The data cover 7 crystals of four elements. Their effective hole mass, transverse speed of sound, longitudinal speed of sound and Young's modulus were computed in the unnamed plane-wave code at the r2SCAN level. The calculations cover crystals that may never have been made. Some of them exist only on paper.

```
crystal,structure,hole mass (mₑ),transverse speed of sound (km/s),longitudinal speed of sound (km/s),Young's modulus (GPa)
MgCd3Se2S2,Cmm2,0.398,1.91,4.109,45.6
Sr2ZnAsP,Cmc2_1,0.349,2.60,4.492,73.8
ZrSiN2O,P2_1,2.673,3.43,6.131,103.6
Zr4NiPd3Sn4,P-43m,0.509,2.85,5.182,168.8
Zr4Ni3PdSn4,P-43m,0.520,3.08,5.407,189.0
Ti4Ni3PtGe4,P-43m,0.736,3.34,5.997,216.3
SiGeSn2O8,P2/m,1.412,4.51,8.112,325.9
```

The effective hole mass mostly rises with the longitudinal speed of sound. Crystals with a higher longitudinal speed of sound usually show a larger effective hole mass. Against the trend, the effective hole mass of Sr2ZnAsP is smaller than that of MgCd3Se2S2, at 0.349 mₑ against 0.398 mₑ. This holds although the longitudinal speed of sound of Sr2ZnAsP is higher, at 4.492 km/s against 4.109 km/s.